Using r2SCAN+rVV10 as implemented in the unnamed plane-wave code, the gap between filled and empty levels and substitution energy of 8 point defects in crystals that contain oxygen were calculated. The results are shown below.

```
crystal    crystal structure                      defect  gap between filled and empty levels (eV)  substitution energy (eV)
Mg2Zn5O7                 R3m   Y-doped, cell of 42 atoms                                       0.0                    -0.193
Si2N2O                Cmc2_1  Mn-doped, cell of 40 atoms                                       1.0                     4.227
LaAlO3                  R-3c  Bi-doped, cell of 40 atoms                                       3.2                     9.479
ZnO                 wurtzite   P-doped, cell of 48 atoms                                       0.0                     2.642
LiNbO3                   R-3   S-doped, cell of 40 atoms                                       3.2                     3.576
AlAgO2              P6_3/mmc  Au-doped, cell of 32 atoms                                       1.6                     0.193
NbGa2SbO8                 Cm  Si-doped, cell of 48 atoms                                       0.0                    -0.584
Mg3ZnO4                Pm-3m  Li-doped, cell of 64 atoms                                       0.0                    -0.053
```

Where the substitution energy is higher, the gap between filled and empty levels is mostly larger as well. Mn-doped Si2N2O goes against this trend. Its substitution energy is higher than that of S-doped LiNbO3, 4.227 eV against 3.576 eV. Yet its gap between filled and empty levels is smaller, 1.0 eV against 3.2 eV. The substitution energy ranges from -0.584 eV for Si-doped NbGa2SbO8 to 9.479 eV for Bi-doped LaAlO3. Defect energies are for neutral defects, with atoms exchanged with the pure elements.